Longitudinal speed of sound and shear modulus of crystals that contain oxygen

Listed below are longitudinal speed of sound and shear modulus for 10 crystals that contain oxygen. None of the values is measured, since all come from MACE-MPA-0 calculations in MACE.

| crystal | structure | longitudinal speed of sound (km/s) | shear modulus (GPa) |
|---|---|---|---|
| Mg3ZnO4 | Cmmm | 8.10 | 96 |
| TaBi2SbO8 | Immm | 5.35 | 60 |
| Ca4SnPbO8 | P2/m | 5.95 | 55 |
| Pd2SeO | Fmmm | 4.07 | 19 |
| ZnCd3O4 | P-43m | 4.53 | 21 |
| MnAlIn2O6 | P-3m1 | 6.70 | 67 |
| MgO | rock salt | 9.30 | 114 |
| TiSiO4 | Pmc2_1 | 4.31 | 20 |
| BeAlGaO4 | P2_1/m | 7.89 | 59 |
| Sc2AsPO8 | I-4m2 | 7.64 | 64 |

MgO shows the highest shear modulus in the table, with 114 GPa. Pd2SeO lies at the other end, with 19 GPa. Crystals with a higher shear modulus tend to have a higher longitudinal speed of sound. MnAlIn2O6 runs against this tendency when compared with BeAlGaO4. Its shear modulus is higher, with 67 GPa as opposed to 59 GPa. Its longitudinal speed of sound, however, is lower, with 6.70 km/s as opposed to 7.89 km/s. A similar shear modulus does not imply a similar longitudinal speed of sound. TaBi2SbO8 and BeAlGaO4 have shear moduli of 60 GPa and 59 GPa but longitudinal speeds of sound of 5.35 km/s and 7.89 km/s.